## Transverse speed of sound, Young's modulus, density and elastic constant C12 calculated for crystals that contain oxygen

For 16 crystals that contain oxygen, the transverse speed of sound, Young's modulus, density and elastic constant C12 were calculated with PBEsol using the unnamed plane-wave code and are given below.

```
crystal    structure  transverse speed of sound (km/s)  Young's modulus (GPa)  density (g/cm³)  C12 (GPa)
WO             Pm-3m                               2.9                 320.23             14.4     197.06
TiSiO4         I-4m2                               4.9                 247.79              3.9     128.24
MoSnO4        I4_1md                               3.7                 237.89              6.6      28.35
Hf4O           Pm-3m                               2.5                 215.50             13.8     104.85
Sr2Ti2O5      P4/mmm                               4.0                 203.64              5.1     140.56
NaLaZr2O6     P4/mmm                               3.8                 201.22              5.3      65.88
YGa2InO6       P-3m1                               3.5                 196.49              6.1     134.28
LuAlIn2O6         R3                               3.2                 196.12              7.5     155.79
YScO3            R32                               3.9                 187.41              4.7     149.30
SrCaO2        P4/mmm                               3.9                 165.81              4.3      64.79
KLaHfO4       P4/nmm                               2.6                 114.24              6.4      33.01
Ba3AlO5       I4/mcm                               2.6                  98.05              5.8      45.81
Zn2AlAgO4      I-42m                               2.2                  79.85              5.7     138.61
HfTiO4          P6_3                               2.3                  44.05              3.0      77.94
MgMoO4        I4_1/a                               1.7                  41.08              4.7      71.00
CsAuO         I4/mmm                               1.2                  26.33              7.3      19.21
```

The transverse speed of sound and the Young's modulus tend to rise together: a higher transverse speed of sound usually comes with a higher Young's modulus. SrCaO2 does not follow this tendency: its transverse speed of sound is higher than that of Hf4O (3.9 km/s compared with 2.5 km/s), yet its Young's modulus is lower (165.81 GPa compared with 215.50 GPa).